### Calculated densities across crystals of two elements

For 15 crystals of two elements, we calculated densities with r2SCAN as implemented in VASP, and the results are collected below. Unlike the other columns, the mean atomic mass needs no calculation, since the formula fixes it.

\begin{tabular}{lrr}
\hline
crystal & density (g/cm³) & mean atomic mass (u) \\
\hline
MgSi (P4/mmm) & 2.57 & 26.20 \\
Al2O (antifluorite) & 2.63 & 23.32 \\
RbZn (CsCl type) & 3.03 & 75.42 \\
SiSe (zinc blende) & 3.10 & 53.53 \\
SrSi (Cmcm) & 3.47 & 57.85 \\
YB (rock salt) & 4.29 & 49.86 \\
InSe (P-6m2) & 5.03 & 96.90 \\
SiSn2 (fluorite) & 5.69 & 88.50 \\
TlCl (rock salt) & 5.97 & 119.91 \\
Te3Se (Cu3Au type) & 7.33 & 115.44 \\
PbS (Cmcm) & 7.45 & 119.63 \\
TiCo2 (cubic Laves) & 7.50 & 55.24 \\
YPb3 (Cu3Au type) & 10.26 & 177.63 \\
CuAu (R-3m) & 14.57 & 130.26 \\
Ti3Pt5 (R-3m) & 15.07 & 139.88 \\
\hline
\end{tabular}

For the density, the extremes are Ti3Pt5 (15.07 g/cm³) and MgSi (2.57 g/cm³). The mean atomic mass and the density move in the same direction for most of these crystals, with a higher mean atomic mass generally meaning a higher density. The tendency does not hold for InSe and TiCo2. The mean atomic mass is 96.90 u for InSe and 55.24 u for TiCo2, while the density is 5.03 g/cm³ and 7.50 g/cm³ respectively, so the density of InSe is lower. Why is InSe less dense than TiCo2 when its atoms are heavier? Each atom takes up more room (32.01 Å³ against 12.23 Å³), and that explains it. YB and RbZn form one more exception. Although RbZn has the higher mean atomic mass (75.42 u, compared with 49.86 u for YB), the density of RbZn is lower, at 3.03 g/cm³ against 4.29 g/cm³. RbZn is less dense than YB even though its atoms are heavier. The reason is that they take up more room, 41.33 Å³ per atom against 19.31 Å³. A mean density of 3.71 g/cm³ holds for the 4 crystals that contain silicon, while the rest average 7.56 g/cm³.